A comparison of change in volume per atom and distance to the site's neighbours across point defects in crystals that contain ruthenium

This section turns to 19 point defects in crystals that contain ruthenium, whose change in volume per atom and distance to the site's neighbours were computed with MACE-MPA-0 as implemented in MACE 0.3.16 and are listed in the table that follows.

| crystal | crystal structure | defect | change in volume (%) | mean distance to neighbours (Å) |
|---|---|---|---|---|
| CoNiRu | P3m1 | 11.1% Au | 1.319 | 2.656 |
| CaRuPb2O6 | R-3 | In-doped, cell of 30 atoms | -1.376 | 2.278 |
| YRu3B2 | P6/mmm | 16.7% P | 3.404 | 2.268 |
| Ru7Mo | Cmm2 | Ta-doped, cell of 32 atoms | 0.424 | 2.744 |
| RuO2 | P4_2/mnm | S-doped, cell of 24 atoms | 2.799 | 2.131 |
| TiRu5W4 | P4/mmm | 12.5% Ta | 0.805 | 2.809 |
| Ru | hcp | Al-doped, cell of 36 atoms | 0.100 | 2.724 |
| Al7Ni6Ru | P4/mmm | 8.33% Fe | -0.325 | 2.662 |
| Al2NiRu | Heusler | Ga-doped, cell of 32 atoms | 0.225 | 2.555 |
| ThRu2 | I4_1/amd | 12.5% Ba, +1% biaxial strain in the (001) plane | 1.073 | 3.296 |
| Al4RuMo | Cmmm | Si-doped, cell of 36 atoms | -0.663 | 2.822 |
| Ni3Pt2Ru | C2/m | 16.7% Cu | 0.528 | 2.672 |
| BaRu2O6 | P-31m | 16.7% Cl | 5.737 | 2.519 |
| BaRu2As2 | I4/mmm | Ga-doped, cell of 25 atoms | -0.227 | 2.488 |
| PtRu11 | Pmm2 | 4.55% Fe | -0.523 | 2.689 |
| LaRu2P2 | I4/mmm | Te-doped, cell of 25 atoms | 3.593 | 2.624 |
| AlRu | CsCl type | 12.5% Gd | 5.921 | 2.845 |
| FeRu2Si | Heusler | Co-doped, cell of 32 atoms | -0.722 | 2.520 |
| RuSb2 | Pnnm | 25% Sn | 0.642 | 2.918 |

The distance to the site's neighbours offers little guidance as to the change in volume per atom here, since the two show no clear connection across the table. Averaging the distance to the site's neighbours separately gives 2.309 Å for the 3 crystals that contain oxygen and 2.706 Å for the rest of the table.